# Worked example: electron affinity, minimum direct gap and ionisation energy of films with (10-10) faces

The table below lists the electron affinity, minimum direct gap and ionisation energy of 20 films with (10-10) faces, all calculated with PBE0@PBE in GPAW 26.7.0. Keep in mind that the geometries come from a PBE relaxation carried out beforehand.

\begin{tabular}{lrrrrr}
\hline
crystal & crystal structure & film & electron affinity (eV) & minimum direct gap (eV) & ionisation energy (eV) \\
\hline
NaSrP(10-10) & P-62m & 20.0 Å & 1.64 & 1.87 & 3.5 \\
GaAs(10-10) & wurtzite & 14.0 Å & 3.59 & 2.01 & 5.6 \\
Cd3Te2Se(10-10) & – & 12 Å, Se at the surface & 3.98 & 2.40 & 6.4 \\
Zn3Se2O(10-10) & – & 10 Å, O at the surface & 3.96 & 2.64 & 6.6 \\
CdS(10-10) & wurtzite & 18.2 Å & 4.17 & 2.83 & 7.0 \\
GaP(10-10) & wurtzite & 10.1 Å & 3.19 & 2.92 & 6.0 \\
C(10-10) & P6\_3/mmc & 17.4 Å, H-capped & 0.50 & 3.22 & 3.7 \\
ZnTe(10-10) & wurtzite & 7.5 Å & 2.92 & 3.26 & 6.2 \\
ZnSe(10-10) & – & 10 Å, Se at the surface & 3.44 & 3.35 & 6.8 \\
ZnO(10-10) & wurtzite & 8.5 Å & 4.42 & 3.35 & 7.8 \\
AlP(10-10) & wurtzite & 10.1 Å & 3.27 & 3.40 & 6.5 \\
GaN(10-10) & wurtzite & 5.6 Å & 3.33 & 3.73 & 6.9 \\
AlGa5N6(10-10) & P31m & 14.4 Å & 3.26 & 3.90 & 7.2 \\
ZnS(10-10) & wurtzite & 16.7 Å & 3.20 & 4.03 & 7.2 \\
SiC(10-10) & P6\_3mc & 10.7 Å, H-capped & 1.73 & 4.22 & 6.0 \\
MgTe(10-10) & P6\_3mc & 4.0 Å & 2.44 & 4.31 & 6.7 \\
AlN(10-10) & wurtzite & 13.5 Å & 2.31 & 4.74 & 7.0 \\
Al5GaN6(10-10) & P31m & 14.1 Å & 2.28 & 4.87 & 7.2 \\
BN(10-10) & wurtzite & 13.3 Å & 1.65 & 6.98 & 7.7 \\
Ca2PbF6(10-10) & P-3m1 & 7.0 Å & 1.68 & 7.18 & 8.5 \\
\hline
\end{tabular}

In most cases, the crystal with the higher ionisation energy also has the larger minimum direct gap. A counterexample is found in CdS(10-10) and SiC(10-10): 7.0 eV against 6.0 eV in ionisation energy, so CdS(10-10) has the higher ionisation energy, but 2.83 eV against 4.22 eV in minimum direct gap, so its minimum direct gap is smaller.